## Calculated density and volume per atom of crystals of space group P4/nmm that contain fluorine

Listed below are 17 crystals of space group P4/nmm that contain fluorine with their density and volume per atom, as computed with PBE in VASP 6.6.1. The mean atomic mass is not a result of the calculations. It follows from the chemical formula.

```
crystal  mean atomic mass (u)  density (g/cm³)  volume per atom (Å³)
La2SiF                     81             4.29                 31.41
BaZnSbF                    86             5.70                 25.01
Y2HfF                      94             6.46                 24.11
SnPbF                     115             8.22                 23.22
Y2F3                       47             3.70                 21.09
EuAgSeF                    89             7.25                 20.50
DyMgF                      69             5.70                 19.98
BaSnF4                     55             4.88                 18.81
GdIrF                     123            11.04                 18.48
LaNbF2                     67             6.43                 17.41
CaGaF3                     33             3.41                 16.23
ScF                        32             3.34                 15.89
ZrF                        55             5.91                 15.49
InNiF                      64             7.49                 14.23
HfBF                       69             8.66                 13.31
HfF2                       72            10.37                 11.56
SiBF                       19             3.28                  9.78
```

The highest and lowest values of the density are those of GdIrF (11.04 g/cm³) and SiBF (3.28 g/cm³). The density and the mean atomic mass tend to increase together across the table. Although InNiF has a higher density than BaZnSbF (7.49 g/cm³ and 5.70 g/cm³), its mean atomic mass of 64 u is lower than the 86 u of BaZnSbF. Density is the ratio of mean atomic mass to volume per atom, so the larger volume per atom of BaZnSbF (25.01 Å³, against 14.23 Å³ for InNiF) makes it the less dense crystal in spite of its heavier atoms. The tendency is also not followed by LaNbF2 relative to La2SiF: with a higher density (6.43 g/cm³ as opposed to 4.29 g/cm³), LaNbF2 has a lower mean atomic mass (67 u as opposed to 81 u). LaNbF2 has the lighter atoms, yet La2SiF is less dense. The reason is the larger volume per atom of La2SiF, 31.41 Å³ as against 17.41 Å³. The 3 crystals in the table that contain hafnium differ in mean density from the others: 8.50 g/cm³ compared with 5.76 g/cm³.